Calculated lattice parameter a and band gap of crystals of space group I-42d

Listed are 9 crystals of space group I-42d with their lattice parameter a and band gap, as calculated with N12 in VASP. Mean atomic mass is fixed by the formula and needs no calculation.

| crystal | a (Å) | mean atomic mass (u) | band gap (eV) |
|---|---|---|---|
| Mg2SeS | 5.7488 | 39.9 | 3.1 |
| AgGaS2 | 5.6835 | 60.4 | 1.5 |
| Zn2SeS | 5.5009 | 60.4 | 2.0 |
| CuInS2 | 5.4863 | 60.6 | 0.5 |
| ZnSnP2 | 5.6095 | 61.5 | 1.2 |
| Cd2SeS | 5.9691 | 84.0 | 0.9 |
| InCuSe2 | 5.7852 | 84.1 | 0.0 |
| ZnSnSb2 | 6.2945 | 106.9 | 0.0 |
| Hg2SeS | 6.0488 | 128.1 | 0.0 |

ZnSnSb2 has the largest lattice parameter a in the table, at 6.2945 Å, and CuInS2 the smallest, at 5.4863 Å. Lattice parameter a and mean atomic mass tend to rise together, a larger lattice parameter a mostly going with a higher mean atomic mass.

Although the lattice parameter a of Mg2SeS is larger than that of CuInS2 (5.7488 Å against 5.4863 Å), its mean atomic mass is lower (39.9 u against 60.6 u). The series Zn2SeS 5.5009 Å, Cd2SeS 5.9691 Å, Hg2SeS 6.0488 Å, differing by one element down a group, shows a lattice parameter a rising at every step.